**Crystals of space group P2_1/m and their mean nearest-neighbour distance and minimum direct gap**

Here are 16 crystals of space group P2_1/m. The columns show mean nearest-neighbour distance and minimum direct gap. These are calculated values. The method is PBE, and the program is VASP 6.6.1. The atomic mass column needs no calculation. The formula fixes it.

```
crystal,mean atomic mass (u),mean nearest-neighbour distance (Å),minimum direct gap (eV)
HfTiSe4,90.4,2.632,0.3
ZrHfS4,66.3,2.568,1.2
ZrTiS4,44.6,2.492,0.6
HfTiS4,59.1,2.489,0.6
Si3Ge,39.2,2.380,0.3
Sc3InN4,38.2,2.250,0.9
ScGaInN3,45.3,2.205,1.5
Mg3ZnO4,25.3,2.122,3.2
LaScO3,46.4,2.099,4.0
ZrHfO4,55.6,2.069,4.3
BaCSNCl,46.2,2.011,4.2
Y2Si2O7,31.5,1.739,5.3
BSbO3,36.1,1.505,4.0
Li4H3IO3,18.7,1.495,4.4
Li4H3BrO3,14.4,1.475,4.6
Li4H3ClO3,10.4,1.460,4.7
```

The top value of the mean nearest-neighbour distance belongs to HfTiSe4: 2.632 Å. The bottom value belongs to Li4H3ClO3: 1.460 Å. The minimum direct gap tends to go against the mean nearest-neighbour distance. Crystals whose mean nearest-neighbour distance is larger mostly have a minimum direct gap that is smaller. An exception is ZrHfS4 compared with Si3Ge. Its mean nearest-neighbour distance is larger: 2.568 Å versus 2.380 Å. Its minimum direct gap is larger: 1.2 eV versus 0.3 eV. ZrHfO4 and BSbO3 break the tendency too. ZrHfO4 has the larger mean nearest-neighbour distance, with 2.069 Å against 1.505 Å. Yet its minimum direct gap is larger. It is 4.3 eV, against 4.0 eV for BSbO3. Some crystals in this list exist only on paper. Whether the others can all be made is not shown by these calculations.